**Density of states near the Fermi level and work function of films with (10-11) faces, as calculated**

Each row is one of 8 films with (10-11) faces, and the columns give the density of states near the Fermi level and work function. The numbers are calculated, using HSE06 as implemented in the unnamed plane-wave code. The geometry of each crystal comes from an earlier relaxation with r2SCAN.

```
crystal        crystal structure    film  DOS within 0.2 eV of the Fermi level (states/eV per atom)  work function (eV)
Sb3Te2(10-11)               R-3m  10.9 Å                                                      0.198               4.911
Mo2O3(10-11)                R-3c   9.7 Å                                                      0.238               3.899
Pt3Ru2(10-11)               R-3m   7.0 Å                                                      0.793               5.232
AlB2(10-11)               P6/mmm   6.1 Å                                                      0.201               4.523
Zr3O2(10-11)                R-3c  13.8 Å                                                      0.337               2.813
MgB2(10-11)               P6/mmm  12.7 Å                                                      0.170               3.423
HfB2(10-11)               P6/mmm  14.9 Å                                                      0.143               4.309
Ta6Nb(10-11)                 R-3   8.2 Å                                                      0.915               3.952
```

- The density of states near the Fermi level is highest for Ta6Nb(10-11) (0.915 states/eV per atom) and lowest for HfB2(10-11) (0.143 states/eV per atom).
- The density of states near the Fermi level and the work function seem unrelated for these crystals, at least in any way the table makes clear.
- If we split the table, the 3 crystals that contain boron average 0.171 states/eV per atom in density of states near the Fermi level, and the others average 0.496 states/eV per atom.